Collected below are 6 films that contain chlorine and their ionisation energy, electron affinity and band gap, each value the result of an rSCAN calculation in VASP. Structural relaxation was done beforehand, with r2SCAN.

```json
[
  {"crystal": "CdCl2(001)", "crystal structure": "Pnnm", "film": "7.8 Å", "ionisation energy (eV)": 8.139, "electron affinity (eV)": 4.7, "band gap (eV)": 3.44},
  {"crystal": "CaCl2(001)", "crystal structure": "Pnnm", "film": "8.2 Å", "ionisation energy (eV)": 7.518, "electron affinity (eV)": 1.7, "band gap (eV)": 5.81},
  {"crystal": "KCl(110)", "crystal structure": "rock salt", "film": "11.0 Å", "ionisation energy (eV)": 6.100, "electron affinity (eV)": 1.0, "band gap (eV)": 5.05},
  {"crystal": "YTeCl(11-20)", "crystal structure": "P6_3mc", "film": "8.5 Å", "ionisation energy (eV)": 5.601, "electron affinity (eV)": 3.5, "band gap (eV)": 2.13},
  {"crystal": "InCl(001)", "crystal structure": "Cmcm", "film": "11.2 Å", "ionisation energy (eV)": 5.268, "electron affinity (eV)": 3.3, "band gap (eV)": 1.98},
  {"crystal": "SrCaPCl(110)", "crystal structure": "P4/mmm", "film": "15.2 Å", "ionisation energy (eV)": 3.491, "electron affinity (eV)": 2.6, "band gap (eV)": 0.92}
]
```

Looking at band gap alone, CaCl2(001) leads with 5.81 eV, and SrCaPCl(110) trails with 0.92 eV. By and large, the higher the ionisation energy, the larger the band gap. Not every pair fits. With an ionisation energy of 8.139 eV, CdCl2(001) is ahead of CaCl2(001) at 7.518 eV, but its band gap of 3.44 eV is smaller than the 5.81 eV of CaCl2(001).